Table of mean nearest-neighbour distance and work function for films with (11-20) faces

The mean nearest-neighbour distance and work function of 9 films with (11-20) faces are given in the table. All of them were obtained from calculations with PBE in Quantum ESPRESSO.

```
crystal,crystal structure,film,mean nearest-neighbour distance (Å),work function (eV)
NbVCN(11-20),P3m1,5.8 Å,1.998,3.9
ZnCd(11-20),WC type,7.3 Å,2.759,4.0
NbVN2(11-20),P3m1,7.8 Å,1.911,3.9
ZrHf3(11-20),P-6m2,8.0 Å,3.030,3.2
NiRu(11-20),R-3m,6.6 Å,2.487,4.6
ZrHfN2(11-20),P-6m2,7.9 Å,2.170,3.8
SiPb(11-20),wurtzite,6.6 Å,2.734,4.8
Al3CuAg(11-20),P3m1,4.3 Å,2.583,4.4
Bi(11-20),–,"12 Å, Bi at the surface",3.001,4.2
```

The mean nearest-neighbour distance ranges from 1.911 Å for NbVN2(11-20) up to 3.030 Å for ZrHf3(11-20). If you sort the crystals by work function, the mean nearest-neighbour distance jumps around without any clear trend.